### Calculated electron affinity, ionisation energy and minimum direct gap for films that contain zinc

This table holds calculated electron affinity, ionisation energy and minimum direct gap for 9 films that contain zinc. The calculations used PBEsol+D3 and were run in SIESTA 5.4.2. Before these calculations, I relaxed the crystal structures with PBE.

```
crystal            crystal structure    film  electron affinity (eV)  ionisation energy (eV)  minimum direct gap (eV)
Zn3CdO4(11-20)                  P3m1   8.4 Å                    4.59                   5.663                      1.1
ZnO(10-10)                  wurtzite   5.7 Å                    4.41                   5.970                      1.6
Zn2CdO3(11-20)                  P3m1   5.1 Å                    4.41                   5.740                      1.4
Mg2ZnCdO4(11-20)                P3m1   8.4 Å                    3.94                   5.414                      1.5
ZnS(10-10)                    P6_3mc  16.7 Å                    3.90                   5.910                      2.0
ZnCdO2(11-20)                    R3m   3.4 Å                    3.65                   5.355                      1.9
MgZn3Se2S2(11-20)               P3m1   8.0 Å                    3.37                   5.937                      2.6
MgZn4SeS4(11-20)                 R3m   7.8 Å                    3.29                   6.087                      2.8
MgZnO2(11-20)                   P3m1   4.9 Å                    3.14                   5.392                      2.3
```

Where the minimum direct gap is larger, the electron affinity is mostly smaller. An exception to this is ZnO(10-10). Its minimum direct gap (1.6 eV) is larger than that of Mg2ZnCdO4(11-20) (1.5 eV), yet its electron affinity (4.41 eV) is larger than the 3.94 eV of Mg2ZnCdO4(11-20).